The following table gives volume per atom and band gap for 14 crystals that contain oxygen. The values were obtained with rev-vdW-DF2, as implemented in CP2K.

```json
[
  {"crystal": "TiO2 (Fd-3m)", "volume per atom (Å³)": 24.63, "band gap (eV)": 3.250},
  {"crystal": "BaZrO2 (R3m)", "volume per atom (Å³)": 20.76, "band gap (eV)": 0.000},
  {"crystal": "WMoO5 (I4mm)", "volume per atom (Å³)": 17.75, "band gap (eV)": 0.000},
  {"crystal": "Ba2TaBiO6 (C2/m)", "volume per atom (Å³)": 16.13, "band gap (eV)": 2.615},
  {"crystal": "GeO2 (P4_12_12)", "volume per atom (Å³)": 14.61, "band gap (eV)": 3.213},
  {"crystal": "Nb2O5 (Pmmn)", "volume per atom (Å³)": 14.19, "band gap (eV)": 2.152},
  {"crystal": "NiSO (R3m)", "volume per atom (Å³)": 13.45, "band gap (eV)": 0.000},
  {"crystal": "ZrHfO4 (Cmmm)", "volume per atom (Å³)": 12.62, "band gap (eV)": 3.502},
  {"crystal": "NbO (Pm-3m)", "volume per atom (Å³)": 12.52, "band gap (eV)": 0.000},
  {"crystal": "SrTiO3 (R3m)", "volume per atom (Å³)": 12.17, "band gap (eV)": 2.002},
  {"crystal": "SnO2 (fluorite)", "volume per atom (Å³)": 11.66, "band gap (eV)": 0.000},
  {"crystal": "HfTiO4 (P-42_1m)", "volume per atom (Å³)": 11.41, "band gap (eV)": 2.236},
  {"crystal": "LiTiO2 (R-3m)", "volume per atom (Å³)": 9.06, "band gap (eV)": 0.000},
  {"crystal": "SiGeO4 (Cmmm)", "volume per atom (Å³)": 8.79, "band gap (eV)": 2.800}
]
```

ZrHfO4 and NbO have almost the same volume per atom (12.62 Å³ and 12.52 Å³) but clearly different band gap (3.502 eV and 0.000 eV). A plot of the band gap against the volume per atom would show no clear trend for this set.